Poisson's ratio, Young's modulus and longitudinal speed of sound of crystals that contain tantalum

The table lists Poisson's ratio, Young's modulus and longitudinal speed of sound for 10 crystals that contain tantalum, calculated with PET-MAD-S 1.6 in UPET. Some of these crystals exist only on paper, and calculations of this kind do not show which ones can be made.

| crystal | structure | Poisson's ratio | Young's modulus (GPa) | longitudinal speed of sound (km/s) |
|---|---|---|---|---|
| TaNb4N5 | Cm | 0.194 | 486.4 | 7.5 |
| Ta2MoN3 | P-6m2 | 0.243 | 414.7 | 6.1 |
| TaNbPN | P1 | 0.251 | 332.4 | 6.4 |
| TiTaSi2Ge2 | C2 | 0.197 | 261.2 | 6.0 |
| HfTi2TaSi8 | Pm | 0.220 | 237.1 | 6.5 |
| TaNbRu6 | P4/mmm | 0.341 | 230.5 | 5.3 |
| TaNbRe2 | P2/m | 0.312 | 207.9 | 4.2 |
| TaRuGe | P-6m2 | 0.382 | 138.4 | 4.5 |
| TaAl5 | P-3m1 | 0.386 | 77.8 | 5.3 |
| TaNb6 | I4/mmm | 0.447 | 34.8 | 3.6 |

Young's modulus is highest for TaNb4N5 (486.4 GPa) and lowest for TaNb6 (34.8 GPa). A higher Young's modulus generally goes with a lower Poisson's ratio here, though not in every case. One exception: the Young's modulus of Ta2MoN3 is higher than that of TiTaSi2Ge2, 414.7 GPa against 261.2 GPa, yet its Poisson's ratio, 0.243, is higher than 0.197.